Computed minimum direct gaps across a set of crystals that contain hafnium

Listed here are 9 crystals that contain hafnium together with their minimum direct gaps, which were obtained from GLLB-SC calculations in GPAW 26.7.0. Before these calculations, the structures had been relaxed with PBEsol. Mean atomic masses were obtained from the formulas and are not outputs of the calculations.

```
crystal            structure  mean atomic mass (u)  minimum direct gap (eV)
ZrHf3S8                I-42m                 73.60                    2.255
Hf3SnS8                I-42m                 75.89                    2.287
Hf3N4                  Fd-3m                 84.50                    2.605
Hf3SnO8                P-4m2                 65.18                    4.976
Sr2HfTiO6               I4/m                 49.76                    5.137
Y2Hf2O7                Fd-3m                 58.80                    6.061
BaSrZrHfO6              Pmmm                 59.07                    6.515
SrHfO3      cubic perovskite                 62.82                    7.077
ZrHfO4                I4_1/a                 55.62                    7.410
```

In most cases, a larger minimum direct gap goes together with a lower mean atomic mass. An exception is SrHfO3: its minimum direct gap (7.077 eV) is larger than that of Sr2HfTiO6 (5.137 eV), yet its mean atomic mass, 62.82 u, is higher than that of Sr2HfTiO6 (49.76 u). Of all entries, ZrHf3S8 has the smallest minimum direct gap at 2.255 eV, whereas ZrHfO4 reaches 7.410 eV, the largest minimum direct gap listed.